We calculated the cohesive energies of 7 crystals of four elements with AFQMC, running the calculations in the unnamed code with VASP 6.6.1. The table gathers the results. The structures used here were relaxed beforehand with r2SCAN, another method. The mean atomic mass is listed for convenience. It is taken from the formula, not from the calculations. Calculations like these do not tell us whether all of these crystals can actually be made. Some of them exist only on paper.

| crystal | structure | cohesive energy (eV/atom) | mean atomic mass (u) |
|---|---|---|---|
| CaBiAsO6 | P312 | 4.3 | 46.7 |
| AgCSN | R3m | 4.3 | 41.5 |
| AlPSe2S2 | C2 | 3.7 | 46.7 |
| AlInAsP | P3m1 | 3.6 | 61.9 |
| InPSe2S2 | C2 | 3.3 | 61.3 |
| InTlTeS4 | I-4 | 3.0 | 82.1 |
| Cs2Ca2AsP | P4mm | 2.9 | 75.3 |

A mean cohesive energy of 3.3 eV/atom for the 3 crystals that contain indium stands against 3.8 eV/atom for all the others. A crystal with a higher cohesive energy will, more often than not, have a lower mean atomic mass. The trend breaks for AlInAsP and InPSe2S2: AlInAsP has a higher cohesive energy (3.6 eV/atom, against 3.3 eV/atom for InPSe2S2), but the mean atomic mass of AlInAsP is higher, at 61.9 u against 61.3 u.